Results for crystals that contain lead: volumes per atom

For 9 crystals that contain lead, volumes per atom were calculated with r2SCAN using GPAW. The results are given below. Unlike the other quantities, the mean atomic mass requires no calculation of the crystal. It is fixed by the formula.

```json
[
  {"crystal": "Ge3Sn2Pb7", "structure": "P3m1", "volume per atom (Å³)": 35.261, "mean atomic mass (u)": 159},
  {"crystal": "Ga2PbTe4", "structure": "Cccm", "volume per atom (Å³)": 32.552, "mean atomic mass (u)": 122},
  {"crystal": "Zn2Pb2As3P", "structure": "C2", "volume per atom (Å³)": 25.787, "mean atomic mass (u)": 100},
  {"crystal": "Ge2PbSe3", "structure": "Immm", "volume per atom (Å³)": 24.593, "mean atomic mass (u)": 98},
  {"crystal": "CoCu2PbSe4", "structure": "I-42m", "volume per atom (Å³)": 23.397, "mean atomic mass (u)": 89},
  {"crystal": "Ti3Pb", "structure": "P6_3/mmc", "volume per atom (Å³)": 18.372, "mean atomic mass (u)": 88},
  {"crystal": "PbO2", "structure": "Pa-3", "volume per atom (Å³)": 12.805, "mean atomic mass (u)": 80},
  {"crystal": "Si3Ge4Pb", "structure": "Cm", "volume per atom (Å³)": 23.565, "mean atomic mass (u)": 73},
  {"crystal": "Mg5Pb", "structure": "R32", "volume per atom (Å³)": 23.449, "mean atomic mass (u)": 55}
]
```

In general, where the mean atomic mass is higher, the volume per atom is larger too. CoCu2PbSe4 and Si3Ge4Pb deviate from this tendency. CoCu2PbSe4 has the higher mean atomic mass of the two (89 u against 73 u), yet its volume per atom is smaller than that of Si3Ge4Pb (23.397 Å³ against 23.565 Å³).

Ti3Pb and Mg5Pb also run counter to the tendency. Of the two, Ti3Pb has the higher mean atomic mass (88 u versus 55 u), while its volume per atom is smaller (18.372 Å³ versus 23.449 Å³). The largest value of volume per atom is found for Ge3Sn2Pb7, the smallest for PbO2. The two values are 35.261 Å³ and 12.805 Å³.